### Computed elastic constant C33, shear modulus and Debye temperature of crystals of space group P6_3mc

This table holds 12 crystals of space group P6_3mc. Its columns give the elastic constant C33, shear modulus and Debye temperature. All values came from PBEsol calculations in VASP 6.6.1.

\begin{tabular}{lrrr}
\hline
crystal & C33 (GPa) & shear modulus (GPa) & elastic Debye temperature (K) \\
\hline
CsSnAs & 45 & 16 & 177.69 \\
LiCSN & 67 & 5 & 238.15 \\
MgHgSe2 & 76 & 14 & 173.42 \\
HgCdSe2 & 82 & 14 & 158.90 \\
LiRuN & 88 & 35 & 366.56 \\
Zn2HgTe3 & 91 & 19 & 182.63 \\
CdHgS2 & 95 & 17 & 186.87 \\
BeAgSb & 103 & 23 & 228.48 \\
SnC & 296 & 89 & 473.71 \\
AlInCO & 354 & 89 & 565.23 \\
Si2GeC3 & 521 & 174 & 952.66 \\
MoN & 794 & 235 & 774.78 \\
\hline
\end{tabular}

Of all the crystals, MoN reached the highest elastic constant C33: 794 GPa. CsSnAs had the lowest elastic constant C33: 45 GPa. A higher elastic constant C33 generally went with a higher shear modulus. This was a tendency, not a strict rule. An exception appeared with CdHgS2. Its elastic constant C33 of 95 GPa exceeded the 88 GPa of LiRuN. Its shear modulus of 17 GPa was nonetheless lower than that of LiRuN, which was 35 GPa.